### Transverse speed of sound and lattice parameter a of crystals of space group P31m

The entries in the table are the transverse speed of sound and lattice parameter a of 10 crystals of space group P31m, computed with PET-OMat-S+D3(BJ) in UPET. The column with the mean atomic mass is taken from the formula of each crystal rather than computed.

```
crystal        transverse speed of sound (km/s)  mean atomic mass (u)   a (Å)
B6SbP5                                    6.083                    28  5.6290
B6Sb5P                                    3.945                    59  6.2228
AlGa3In2N6                                3.801                    46  5.7161
Zr2TiZn3N6                                3.352                    43  5.5667
Zn6TeS5                                   2.536                    57  6.7220
Al3In3Sb2As3P                             2.425                    77  7.3406
In6As5N                                   2.102                    90  7.2338
MgZn3Hg2Se6                               1.784                    91  7.1427
Cd6TeS5                                   1.724                    80  7.3169
Hg6TeS5                                   1.246                   124  7.3744
```

As a rule, though not always, a crystal with a higher mean atomic mass has a lower transverse speed of sound. The trend does not hold for B6Sb5P and Zr2TiZn3N6. With 59 u, B6Sb5P has the higher mean atomic mass (against 43 u for Zr2TiZn3N6), but its transverse speed of sound is higher: 3.945 km/s against 3.352 km/s.